# Calculated change in volume per atom, distance to the site's neighbours and density of states near the Fermi level: point defects in crystals that contain germanium

9 point defects in crystals that contain germanium, change in volume per atom, distance to the site's neighbours and density of states near the Fermi level. All values calculated with r2SCAN in VASP 6.6.1.

```
crystal      crystal structure                      defect  change in volume (%)  mean distance to neighbours (Å)  DOS within 0.4 eV of the Fermi level (states/eV per atom)
Ca2Pd3Ge                  R-3m                    12.5% Zr                -1.268                            3.163                                                       0.45
Ta5Ge3                  I4/mcm                    16.7% As                -0.145                            2.799                                                       0.40
PdPt3Si2Ge2                 Pm                      25% Ga                -0.616                            2.651                                                       0.23
Si2Ge5Sn                  P3m1  Sb-doped, cell of 32 atoms                 0.216                            2.633                                                       0.17
BaCo2Ge2                I4/mmm                      25% Zn                 5.329                            2.493                                                       0.59
GeSn                  wurtzite  Ga-doped, cell of 36 atoms                -1.456                            2.486                                                       0.10
Ni4Si3Ge                  Amm2                    16.7% Al                 0.364                            2.404                                                       0.22
Si5GeC4                     Cm  As-doped, cell of 30 atoms                 5.111                            2.291                                                       0.12
Ge3C                       R3m                     8.33% P                -1.114                            2.057                                                       0.13
```

Of the crystals listed, Ca2Pd3Ge with 12.5% Zr has the largest distance to the site's neighbours and Ge3C with 8.33% P the smallest. In most cases, the higher the density of states near the Fermi level, the larger the distance to the site's neighbours. The tendency does not hold for BaCo2Ge2 with 25% Zn and Ta5Ge3 with 16.7% As. Although the density of states near the Fermi level of BaCo2Ge2 with 25% Zn (0.59 states/eV per atom) is higher than that of Ta5Ge3 with 16.7% As (0.40 states/eV per atom), its distance to the site's neighbours (2.493 Å) is smaller than that of Ta5Ge3 with 16.7% As (2.799 Å).